# Crystals of 5 elements, with calculated volume per atom and effective electron mass

The volume per atom and effective electron mass listed here for 12 crystals of 5 elements are calculated values. We obtained them with r2SCAN in the unnamed plane-wave code.

| crystal | volume per atom (Å³) | electron mass (mₑ) |
|---|---|---|
| ZrHfTiGeO8 (I-4) | 10.542 | 2.334 |
| Sc3Al3Ga2B4N12 (P3) | 9.822 | 0.680 |
| BaSrZrTiO6 (P4_2/mmc) | 13.385 | 0.651 |
| ZrHf2SnPb4O12 (Amm2) | 14.218 | 0.329 |
| YSc8Ga2InN12 (C2/m) | 11.512 | 0.311 |
| YBiSbBrO4 (I4/mmm) | 16.811 | 0.263 |
| Zn2AlAgS2O2 (Fmm2) | 15.844 | 0.237 |
| Zn2Cd2GePbO8 (Pmm2) | 12.578 | 0.183 |
| MgCuAgSiSe4 (I-4) | 23.468 | 0.160 |
| Zn3Al3Sb2AsSe3 (Cm) | 25.021 | 0.141 |
| Ga4Cu2P2Se3S (C2) | 20.720 | 0.116 |
| Al2GaBSb2As2 (Cm) | 23.143 | 0.084 |

The largest volume per atom here is that of Zn3Al3Sb2AsSe3, 25.021 Å³, and the smallest is that of Sc3Al3Ga2B4N12, 9.822 Å³. The effective electron mass and the volume per atom mostly move in opposite directions: a larger effective electron mass usually comes with a smaller volume per atom. BaSrZrTiO6 and YSc8Ga2InN12 are an example where the tendency fails: the effective electron mass of BaSrZrTiO6 is larger (0.651 mₑ against 0.311 mₑ), and still its volume per atom, 13.385 Å³, is larger than the 11.512 Å³ found for YSc8Ga2InN12. A further exception is ZrHf2SnPb4O12. Its effective electron mass is larger than that of Zn2Cd2GePbO8 (0.329 mₑ against 0.183 mₑ), but its volume per atom is larger (14.218 Å³ against 12.578 Å³). Averaging the volume per atom over the 3 crystals that contain selenium gives 23.070 Å³. The same average over the other crystals gives 14.206 Å³.